### Calculated ionisation energy and minimum direct gap for films that contain antimony

What you see in the table are the ionisation energy and minimum direct gap of 15 films that contain antimony, calculated with PBE using SIESTA. Before any of this, the structures had already been relaxed with PBEsol.

```
crystal              crystal structure                    film  ionisation energy (eV)  minimum direct gap (eV)
KNa2SbS4(001)                    I-42m                  11.7 Å                     5.9                     2.24
CaMg2Sb2(0001)                   P-3m1                  14.9 Å                     3.6                     1.79
GaInSbAs(11-20)                   P3m1                   4.3 Å                     5.1                     1.59
Al6SbAs5(10-10)                   P31m                  12.2 Å                     5.1                     1.51
AlSb(110)                  zinc blende                  19.6 Å                     4.6                     1.27
Al2Ga4BiSbP4(11-20)                  –  8 Å, Bi at the surface                     4.6                     1.23
AlGa4SbAs4(010)                     Cm                   8.2 Å                     4.8                     0.99
In3Sb2As(11-20)                   P3m1                   9.0 Å                     4.6                     0.88
GaSb(110)                  zinc blende                  10.8 Å                     4.4                     0.87
Al2SbP(11-20)                      R3m                  14.4 Å                     4.6                     0.85
IrSbTe(010)                     Pca2_1                  12.8 Å                     4.9                     0.66
In3SbAsP(11-20)                   P3m1                   6.5 Å                     4.8                     0.60
AlIn2Sb2As(11-20)                 P3m1                   6.6 Å                     4.7                     0.45
BiSb(11-20)                        R3m                  13.3 Å                     4.3                     0.36
Sb3N5(001)                        Cmcm                  10.4 Å                     5.6                     0.32
```

The minimum direct gap and the ionisation energy seem unrelated for these crystals, at least in any way the table makes clear.